Below are 14 point defects in crystals that contain aluminium with their change in volume per atom, distance to the site's neighbours and maximum gap near the Fermi level. All values are calculated: PBEsol, run in VASP.

| crystal | crystal structure | defect | change in volume (%) | mean distance to neighbours (Å) | max. gap near the Fermi level (eV) |
|---|---|---|---|---|---|
| LiAlO2 | R-3m | Si-doped, −0.75% biaxial strain in the (0001) plane, cell of 28 atoms | 0.912 | 1.947 | 5.68 |
| AlN | wurtzite | 12.5% C | 2.264 | 1.951 | 3.24 |
| Al5GaN6 | P3m1 | Zn-doped, cell of 48 atoms | 0.125 | 1.987 | 3.19 |
| Al2PN | Cm | 5.56% Zn | -0.048 | 1.989 | 1.75 |
| GaAlN2 | P-4m2 | Zn-doped, cell of 32 atoms | 0.812 | 2.002 | 2.49 |
| Al3GaO6 | R3 | 8.33% Zr | 3.559 | 2.114 | 4.07 |
| ScAl2GaO6 | P-3m1 | 4.17% Cl | 4.400 | 2.322 | 3.02 |
| ScAlN2 | C2/m | Ge-doped, cell of 32 atoms | 6.848 | 2.399 | 0.20 |
| AlGa2InP4 | Cm | 25% Ge | 0.983 | 2.428 | 0.27 |
| Al5InAs6 | Cm | 20% Zn | -0.709 | 2.448 | 1.15 |
| AlGaSbAs | R3m | Zn-doped, cell of 28 atoms | -0.675 | 2.518 | 0.39 |
| AlP | wurtzite | Sn-doped, cell of 36 atoms | 1.161 | 2.539 | 1.43 |
| Al2AsP | Cm | 16.7% Cd | 2.784 | 2.579 | 0.79 |
| AlGaIn3P5 | R3m | 11.1% Pb | 1.573 | 2.648 | 0.59 |

The change in volume per atom ranges from -0.709 % for Al5InAs6 with 20% Zn to 6.848 % for Ge-doped ScAlN2. Sorting by change in volume per atom gives no clear order in the distance to the site's neighbours.